Calculations with PBE, carried out in VASP 6.6.1, provided the distance to the site's neighbours, change in volume per atom and maximum gap near the Fermi level of the 7 zirconium-doped crystals given in the table.

| crystal | crystal structure | defect | mean distance to neighbours (Å) | change in volume (%) | max. gap near the Fermi level (eV) |
|---|---|---|---|---|---|
| Y2Sc3In2N7 | Imm2 | Zr-doped, cell of 28 atoms | 2.2770 | −0.577 | 0.759 |
| Y2TaNbO8 | C2 | Zr-doped, cell of 24 atoms | 2.2590 | −2.740 | 3.346 |
| HfGeO4 | I4_1/a | Zr-doped, cell of 24 atoms | 2.2198 | 0.475 | 3.986 |
| BaSnO3 | cubic perovskite | Zr-doped, cell of 40 atoms | 2.1031 | 0.402 | 1.365 |
| BaSrTi2O6 | Imm2 | Zr-doped, cell of 40 atoms | 2.0927 | 2.228 | 2.393 |
| AlGaInN3 | Cm | Zr-doped, cell of 36 atoms | 2.0685 | 0.793 | 1.445 |
| LiNbO3 | R3c | Zr-doped, cell of 40 atoms | 2.0482 | 1.271 | 3.462 |

The distance to the site's neighbours ranges from 2.0482 Å for Zr-doped LiNbO3 to 2.2770 Å for Zr-doped Y2Sc3In2N7. Where the distance to the site's neighbours is larger, the change in volume per atom is mostly smaller. An exception to this trend is Zr-doped Y2Sc3In2N7: its distance to the site's neighbours is larger than that of Zr-doped Y2TaNbO8 (2.2770 Å vs 2.2590 Å), yet its change in volume per atom is larger (−0.577 % vs −2.740 %).